### Band gap and formation energy of crystals that contain cadmium

The following table gives band gap and formation energy for 8 crystals that contain cadmium, as calculated by GPAW at the PBEsol level. Unlike the other columns, mean atomic mass does not come from the calculations but from the formula.

| crystal | structure | band gap (eV) | formation energy (eV/atom) | mean atomic mass (u) |
|---|---|---|---|---|
| Zn4CdAu2Pt | R-3m | 0.00 | -0.238 | 120 |
| Cd8Te7S | Pmmm | 0.00 | -0.270 | 114 |
| Y3TiCd5Si6 | P31m | 0.00 | -0.284 | 70 |
| CdNiCl4 | I-4 | 0.00 | -0.737 | 52 |
| MgCdSe2 | R3m | 1.26 | -0.887 | 74 |
| MgZn8CdO10 | P3m1 | 0.25 | -1.522 | 41 |
| Mg2ZnCdS2O2 | Pm | 1.22 | -1.450 | 40 |
| MgZn2CdSe4 | Cm | 1.20 | -0.762 | 73 |

Crystals with a higher formation energy tend to have a higher mean atomic mass. One exception: formation energy is -0.284 eV/atom for Y3TiCd5Si6 and -0.887 eV/atom for MgCdSe2, while mean atomic mass is 70 u for Y3TiCd5Si6 and 74 u for MgCdSe2, so the mean atomic mass of Y3TiCd5Si6 is lower despite its higher formation energy. Formation energy ranges from -1.522 eV/atom for MgZn8CdO10 to -0.238 eV/atom for Zn4CdAu2Pt. Crystals that contain magnesium (4 entries) have a mean formation energy of -1.155 eV/atom, the others one of -0.382 eV/atom.